Using HSE06@PBE as implemented in GPAW, the maximum atomic spin moment and gap between filled and empty levels were computed for 6 point defects in crystals that contain aluminium. The table summarizes these values. The crystal structures were relaxed beforehand with a different method, PBEsol.

```
crystal  crystal structure                                                                 defect  max. spin moment of an atom (μB)  gap between filled and empty levels (eV)
GaAlN2                  Cm  Ga vacancy, −1% biaxial strain in the (11-20) plane, cell of 31 atoms                             0.228                                     0.877
AlB5N6                  R3                              N vacancy (site 1 of 4), cell of 47 atoms                             0.139                                     1.207
LiAlO2                R-3m     Ge-doped, +1% biaxial strain in the (0001) plane, cell of 52 atoms                             0.273                                     1.368
AlBN2                 P3m1                              N vacancy (1-fold site), cell of 35 atoms                             0.107                                     1.498
AlF3             ReO3 type                                            F vacancy, cell of 31 atoms                             0.096                                     2.243
AlPO4                  I-4     P vacancy, −1% biaxial strain in the (001) plane, cell of 47 atoms                             0.754                                     3.028
```

In this table, the maximum atomic spin moment and the gap between filled and empty levels show no clear relation to each other. The values of gap between filled and empty levels span the interval between the Ga vacancy in GaAlN2, at 0.877 eV, and the P vacancy in AlPO4, at 3.028 eV. Grouping the table shows a difference in gap between filled and empty levels: a mean of 1.194 eV for the 3 crystals that contain nitrogen, and 2.213 eV for the rest.